**Table of band gaps for crystals that contain oxygen**

Listed are 18 crystals that contain oxygen with their band gaps, as calculated with WC in GPAW 26.7.0. The crystal structures were relaxed beforehand with PBEsol. Mean atomic masses derive from the formulas, not from the calculations.

\begin{tabular}{lrr}
\hline
crystal & mean atomic mass (u) & band gap (eV) \\
\hline
TlCuO (Cmme) & 94.64 & 0.00 \\
ZnGeO2 (P4/nmm) & 42.50 & 0.00 \\
ZnCdO2 (P4/nmm) & 52.45 & 0.00 \\
CuAuO (Cmme) & 92.17 & 0.17 \\
AlGaO3 (I4/mcm) & 28.94 & 0.49 \\
ZnO (P4\_2/mnm) & 40.69 & 0.69 \\
NaLiBi2O6 (R3) & 54.39 & 0.70 \\
Zr2N2O (I4/mmm) & 45.29 & 1.55 \\
SiGe2SnO8 (Cmmm) & 35.00 & 1.74 \\
Sc2TaNbO8 (Immm) & 40.98 & 2.24 \\
GeSnO4 (P6\_3) & 42.56 & 2.49 \\
ZrO2 (fluorite) & 41.07 & 3.16 \\
HfTiO4 (I4\_1/amd) & 48.39 & 3.60 \\
Sr2HfO4 (I4/mmm) & 59.68 & 3.63 \\
LuAlO3 (I4/mcm) & 49.99 & 3.95 \\
TaAlO4 (C2/m) & 45.32 & 4.05 \\
Ba2LaSbO6 (R-3) & 63.13 & 4.10 \\
ZrO2 (Pnma) & 41.07 & 4.26 \\
\hline
\end{tabular}

The mean atomic mass of ZnGeO2 (42.50 u) is close to that of GeSnO4 (42.56 u), while the band gap is 0.00 eV and 2.49 eV respectively. The band gap of these crystals shows no clear dependence on their mean atomic mass. The 3 crystals that contain zinc have a mean band gap of 0.23 eV, the others one of 2.41 eV.